### Crystals that contain sulfur: calculated volume per atom and density

For this part of the work we calculated the volume per atom and density of 14 crystals that contain sulfur, using PBE as implemented in VASP, and the results are collected in the table below.

```
crystal,volume per atom (Å³),density (g/cm³)
Be3CdS2 (P6/mmm),14.3,3.95
BeS3 (Cu3Au type),15.0,2.92
WTeS4 (F-43m),17.2,7.06
Hf3S5 (Pm-3m),17.7,8.15
Mg3CdS2 (P4/mmm),19.1,3.62
Mg3BeS (Pm-3m),21.8,1.74
Mg2BeS3 (Pmmm),23.3,1.83
Sn3Se2S (Cmcm),27.0,5.60
BeS4 (Cmmm),27.3,1.67
Sn2S (antifluorite),28.1,5.31
In2S (R3m),28.4,5.11
Mg3S2 (Pmmm),29.1,1.56
Zn2S (P4/mmm),29.6,3.05
Sn4S (Pm-3m),31.0,5.43
```

Knowing the volume per atom of a crystal in this table tells us little about its density. To obtain the density, the mean atomic mass in u is divided by the volume per atom in Å³, and the quotient is multiplied by 1.6605 to express it in g/cm³. Taking the mean volume per atom separately, we obtain 28.7 Å³ for the 3 crystals that contain tin and 22.1 Å³ for all others.